For 9 crystals of two elements, Debye temperature and elastic constant C33 were computed using PBEsol in the unnamed code, and the results are collected below.

```
crystal	structure	elastic Debye temperature (K)	C33 (GPa)
RhRu3	P-6m2	537.86	657.21
TaSi2	P6_422	551.05	488.43
V4W3	I4/mmm	269.29	372.70
Ta3Nb	P4/mmm	265.69	284.35
TaNb7	I4/mmm	245.31	270.54
Pd3Se2	R32	255.90	162.75
La2Ag17	R-3m	214.22	158.68
ThAs2	P4/nmm	260.80	132.22
SmY	NiAs type	178.93	62.99
```

In general, elastic constant C33 and Debye temperature go up together here, with a few departures. TaNb7 and ThAs2 go against this: TaNb7 has the higher elastic constant C33 (270.54 GPa against 132.22 GPa), yet its Debye temperature is lower, 245.31 K against 260.80 K. The Debye temperature ranges from 178.93 K for SmY to 551.05 K for TaSi2.